The data cover 9 films that contain oxygen. Their electron affinity and band gap were computed in GPAW at the PBE level. A prior relaxation with PBEsol provided the structures for these calculations.

```
crystal,crystal structure,film,electron affinity (eV),band gap (eV)
Mg2Zn5Cd3O10(11-20),–,"8 Å, Mg at the surface",4.394,1.19
Li2GeO3(110),Cmc2_1,14.3 Å,2.487,3.51
BeO(11-20),wurtzite,8.1 Å,0.365,6.72
TiO2(001),P4_2/mnm,7.4 Å,4.057,1.61
LiInO2(001),I4_1/amd,7.0 Å,4.273,1.00
TiGeO4(100),Cmmm,9.6 Å,6.310,1.14
HfO2(100),P4_2/nmc,16.0 Å,1.780,3.69
ZrO2(100),P4_2/nmc,3.6 Å,2.836,3.40
NbNO(100),I4_1md,7.8 Å,4.862,1.49
```

Crystals with a larger band gap mostly have a smaller electron affinity. This is a tendency, and exceptions occur. Against the trend, the electron affinity of NbNO(100) is larger than that of LiInO2(001), at 4.862 eV against 4.273 eV. This holds although the band gap of NbNO(100) is larger, at 1.49 eV against 1.00 eV. The largest band gap in the table belongs to BeO(11-20), at 6.72 eV. The smallest belongs to LiInO2(001), at 1.00 eV.